Young's modulus and volume per atom in crystals of space group P3m1 that contain carbon

The table lists the Young's modulus and volume per atom of 9 crystals of space group P3m1 that contain carbon, calculated with PBEsol in VASP 6.6.1.

```
crystal     Young's modulus (GPa)  volume per atom (Å³)
NbWC                          403                  13.0
Si5SnC6                       375                  11.2
Si3SnC4                       349                  11.7
Si3PbC4                       312                  12.1
Si2PbC3                       282                  12.7
ZrNb3Al2C2                    282                  14.9
VSiC2                         246                  10.9
NbSiC2                        229                  12.1
MoSiC2                        221                  11.4
```

The table shows no clear relation between Young's modulus and volume per atom. Crystals that contain niobium, 3 in number, average 13.3 Å³ in volume per atom, compared with 11.7 Å³ for the rest.